Table of net spin moments per atom for crystals of two elements

Listed below are 18 crystals of two elements with their net spin moments per atom, as obtained from SCAN calculations in VASP. Structures: relaxed with PBE prior to the calculations reported here. The mean atomic mass derives from the composition alone and was not part of the calculations.

```
crystal             net moment per atom (μB)  mean atomic mass (u)
MnHg (CsCl type)                       0.000                 127.8
NiPt (P4/mmm)                          0.673                 126.9
MnAu (CsCl type)                       0.000                 126.0
MnIn4 (Im-3m)                          0.000                 102.8
TaFe2 (P6_3/mmc)                       1.149                  97.5
FePd3 (Cu3Au type)                     1.123                  93.8
NiPd (WC type)                         0.611                  82.6
FePd (R-3m)                            1.696                  81.1
MnSe (R-3m)                            0.000                  67.0
MnGa4 (Im-3m)                          0.000                  66.8
VSe (NiAs type)                        1.420                  65.0
Co2Ge (Pnma)                           0.568                  63.5
Fe3Si (Pm-3n)                          1.888                  48.9
MnS (rock salt)                        2.447                  43.5
CrSi (P2_13)                           0.629                  40.0
CoO (I-4m2)                            0.000                  37.5
NiO (R-3m)                             0.000                  37.3
Co3O4 (Fd-3m)                          0.754                  34.4
```

NiPd and FePd have nearly the same mean atomic mass (82.6 u and 81.1 u), but their net spin moment per atom differs clearly: 0.611 μB and 1.696 μB. The data give no consistent trend of net spin moment per atom with mean atomic mass.